Density and mean nearest-neighbour distance for crystals of space group P-6m2

For 10 crystals of space group P-6m2 I ran r2SCAN+D3(BJ) calculations in the unnamed plane-wave code. The table gives the resulting density and mean nearest-neighbour distance. The mean atomic mass follows from the formula alone.

| crystal | mean atomic mass (u) | density (g/cm³) | mean nearest-neighbour distance (Å) |
|---|---|---|---|
| CaMg14Nb | 30 | 2.2 | 3.0561 |
| SnSiO4 | 35 | 2.6 | 1.6794 |
| RbSrCO3F | 36 | 3.6 | 1.8411 |
| In2CdSiO6 | 47 | 6.2 | 1.9286 |
| In2CdGeO6 | 51 | 6.6 | 1.9818 |
| ZnSnN2 | 53 | 6.1 | 1.9782 |
| In2CdSnO6 | 56 | 6.8 | 2.0651 |
| TiTaSe4 | 91 | 6.9 | 2.5776 |
| HfTaSe4 | 113 | 8.0 | 2.6366 |
| WMoTe2Se2 | 115 | 8.4 | 2.6267 |

WMoTe2Se2 has the highest density in the table, 8.4 g/cm³. CaMg14Nb has the lowest, 2.2 g/cm³. A higher mean atomic mass tends to go with a higher density, though not in every case. Compare ZnSnN2 and In2CdSiO6. The mean atomic mass of ZnSnN2 is higher (53 u against 47 u), but its density, 6.1 g/cm³, is lower than that of In2CdSiO6, 6.2 g/cm³.